Calculations with PBE+D4, carried out in VASP 6.6.1, yielded the densities of states near the Fermi level of the 6 crystals of three elements shown in the table. Prior to these calculations, the structures were relaxed with PBE. The mean atomic mass is not a result of the calculations but follows from the chemical formula.

```
crystal	structure	DOS within 0.2 eV of the Fermi level (states/eV per atom)	mean atomic mass (u)
NaInO	P4/mmm	0.22	51.27
Al4SiC2	R-3m	0.23	22.86
Al2CuAg	Imm2	0.26	56.34
InAuO	P4/mmm	0.32	109.26
InAgAu3	P3m1	0.33	162.72
AlAgTe2	R-3m	0.36	97.51
```

As a rule, crystals whose density of states near the Fermi level is higher also have a higher mean atomic mass. An exception is formed by Al4SiC2 and NaInO: Al4SiC2 has the higher density of states near the Fermi level (0.23 states/eV per atom against 0.22 states/eV per atom), yet its mean atomic mass is lower (22.86 u against 51.27 u). The 3 crystals that contain silver have a mean density of states near the Fermi level of 0.32 states/eV per atom, against 0.26 states/eV per atom for the remaining ones.